## Formation energy, minimum optical phonon frequency and maximum zone-centre phonon frequency without LO shift of crystals of space group P-62m

Below are formation energy, minimum optical phonon frequency and maximum zone-centre phonon frequency without LO shift of 9 crystals of space group P-62m. All values were calculated with PBE using GPAW.

```
crystal     formation energy (eV/atom)  min. optical phonon at Γ (cm⁻¹)  max. phonon at Γ, no LO shift (cm⁻¹)
Cs3NbAl2C3                      0.5146                              -45                                658.37
SrLi2HfGe2                     -0.4591                               43                                422.83
Ge5C                            0.2894                               60                                837.65
Ge5Sn                           0.0350                               46                                272.10
BaLiBi                         -0.8108                               44                                236.19
Zn5TeC2                         0.3366                               41                                775.19
In3CuTe2S3                     -0.2068                              -64                                347.55
CaAgAs                         -0.7844                               71                                225.69
SiGe5                           0.0252                               57                                434.79
```

Of all entries, Cs3NbAl2C3 reaches the highest formation energy (0.5146 eV/atom), while BaLiBi has the lowest (-0.8108 eV/atom). The formation energy and the maximum zone-centre phonon frequency without LO shift tend to increase together across the table. Cs3NbAl2C3 and Ge5C go against this: Cs3NbAl2C3 has the higher formation energy (0.5146 eV/atom against 0.2894 eV/atom), yet its maximum zone-centre phonon frequency without LO shift is lower, 658.37 cm⁻¹ against 837.65 cm⁻¹. The same holds for Ge5Sn and SrLi2HfGe2. With 0.0350 eV/atom, Ge5Sn has a higher formation energy than SrLi2HfGe2 at -0.4591 eV/atom, but its maximum zone-centre phonon frequency without LO shift of 272.10 cm⁻¹ is lower than the value of 422.83 cm⁻¹ found for SrLi2HfGe2. The 3 crystals that contain carbon have a mean formation energy of 0.3802 eV/atom, the others one of -0.3668 eV/atom. Where the phonon table shows a negative frequency, read it as imaginary. The structure in that form is not stable. These results say nothing about whether each crystal can be made. Some exist only on paper so far.